## Calculated minimum direct gap and formation energy of crystals of space group Imm2

For 9 crystals of space group Imm2 I have computed the minimum direct gap and formation energy with PBE, using Quantum ESPRESSO 7.5. The results are collected in the table below.

```
crystal,minimum direct gap (eV),formation energy (eV/atom)
In7AsP6,0.22,-0.240
AlInCu2O4,0.98,-1.526
BaAl2SnO6,1.01,-2.330
Ge3PbSe2S2,0.45,-0.265
In5AsP4,0.18,-0.239
AlIn4AsP4,0.55,-0.300
Cu3I2Br,0.84,-0.257
TiAl2PbO6,1.73,-2.405
Al2SnPbO6,1.65,-1.989
```

Of the crystals in the table, In5AsP4 has the highest formation energy, -0.239 eV/atom, and TiAl2PbO6 the lowest, -2.405 eV/atom. On the whole, crystals with a higher formation energy have a smaller minimum direct gap, although there are exceptions. Consider Cu3I2Br and Ge3PbSe2S2. The formation energy is -0.257 eV/atom for Cu3I2Br and -0.265 eV/atom for Ge3PbSe2S2, so Cu3I2Br has the higher formation energy. Its minimum direct gap, however, is larger: 0.84 eV, as against 0.45 eV. If I take only the 4 crystals that contain oxygen, the mean formation energy comes to -2.062 eV/atom. The remaining crystals give a mean of -0.260 eV/atom.

These results do not tell us which of the crystals can be made in practice. Several of them exist only as calculated structures.